For 10 crystals that contain cadmium, volume per atom and elastic constant C11 were calculated with SevenNet-0 in SevenNet 0.13.0 and are tabulated below.

```
crystal     structure  volume per atom (Å³)  C11 (GPa)
MgCdSn2O6          R3                12.523      239.9
ZnCd2O3         P-6m2                14.775      138.1
In2Cd3O6          R3m                15.597      148.1
Li2CdGe       Heusler                16.793       41.1
CdSiSbN          P3m1                20.999       74.5
CdPbSeS           R3m                25.196       75.4
LaGaCd          P-6m2                25.524       52.0
CdPtSe2         P-3m1                26.866       44.2
AlGaCdSe4         I-4                26.905       39.8
ZnCd2HgSe4       P3m1                28.575       63.0
```

ZnCd2HgSe4 shows the largest volume per atom here (28.575 Å³), while MgCdSn2O6 shows the smallest (12.523 Å³). A larger volume per atom mostly goes with a lower elastic constant C11. This does not hold for ZnCd2HgSe4 and Li2CdGe. Although ZnCd2HgSe4 has the larger volume per atom (28.575 Å³ against 16.793 Å³), its elastic constant C11 of 63.0 GPa is higher than the 41.1 GPa of Li2CdGe. For the 3 entries that contain oxygen, the mean volume per atom comes to 14.298 Å³, compared with 24.408 Å³ for the rest.